The table lists distance to the site's neighbours and change in volume per atom for 12 point defects in crystals that contain sodium, all calculated with CHGNet 0.3.0 in the chgnet package.

<table>
<tr><th>crystal</th><th>crystal structure</th><th>defect</th><th>mean distance to neighbours (Å)</th><th>change in volume (%)</th></tr>
<tr><td>KNa2AuO2</td><td>Pnnm</td><td>12.5% Cl</td><td>2.7836</td><td>10.8</td></tr>
<tr><td>NaMgBO3</td><td>C2/c</td><td>25% Ge</td><td>1.7614</td><td>7.6</td></tr>
<tr><td>NaCrO2</td><td>R-3m</td><td>S-doped, cell of 28 atoms</td><td>2.2997</td><td>5.8</td></tr>
<tr><td>Na4Li2MnCl8</td><td>I4/mmm</td><td>Se-doped, cell of 30 atoms</td><td>2.8552</td><td>2.5</td></tr>
<tr><td>NaTi2O3</td><td>P-3m1</td><td>16.7% F</td><td>2.2682</td><td>2.1</td></tr>
<tr><td>Na2TaNbO6</td><td>R3</td><td>Zr-doped, cell of 40 atoms</td><td>2.1281</td><td>1.7</td></tr>
<tr><td>Na6S2ClO8F</td><td>Fm-3m</td><td>Ca-doped, cell of 36 atoms</td><td>2.3808</td><td>1.1</td></tr>
<tr><td>Na4AgCl5</td><td>Immm</td><td>S-doped, cell of 30 atoms</td><td>2.7184</td><td>0.8</td></tr>
<tr><td>NaTiO2</td><td>R3m</td><td>Co-doped, cell of 28 atoms</td><td>2.1804</td><td>0.7</td></tr>
<tr><td>NaSbSe2</td><td>R-3m</td><td>P-doped, cell of 64 atoms</td><td>2.9823</td><td>0.5</td></tr>
<tr><td>Na3BiSe4</td><td>I-43m</td><td>Ge-doped, cell of 32 atoms</td><td>2.3852</td><td>0.4</td></tr>
<tr><td>Na2AgSb</td><td>Cmcm</td><td>12.5% Ge</td><td>2.6318</td><td>-1.9</td></tr>
</table>

Range of change in volume per atom: from -1.9 % for Na2AgSb with 12.5% Ge up to 10.8 % for KNa2AuO2 with 12.5% Cl. In this table the distance to the site's neighbours and the change in volume per atom show no clear relation.